Crystals that contain oxygen: mean nearest-neighbour distance and band gap

For 9 crystals that contain oxygen, this entry gives mean nearest-neighbour distance and band gap as obtained from PBEsol calculations in VASP.

| crystal | structure | mean nearest-neighbour distance (Å) | band gap (eV) |
|---|---|---|---|
| BiOF | Pbcm | 2.34 | 3.001 |
| Ba2HfO4 | I4/mmm | 2.24 | 3.330 |
| ScZr2AuO6 | I-42m | 2.15 | 0.000 |
| K2ZrWO6 | P4/mmm | 2.13 | 0.000 |
| MgZnIr4O8 | F-43m | 2.05 | 0.665 |
| ScV2AgO6 | I-42m | 1.99 | 0.000 |
| Ta2O5 | Pmm2 | 1.93 | 1.983 |
| MgAlGaO4 | R3m | 1.93 | 2.928 |
| LaNbSi2O8 | I-4m2 | 1.74 | 2.368 |

In this set, the mean nearest-neighbour distance does not follow the band gap in any recognizable way.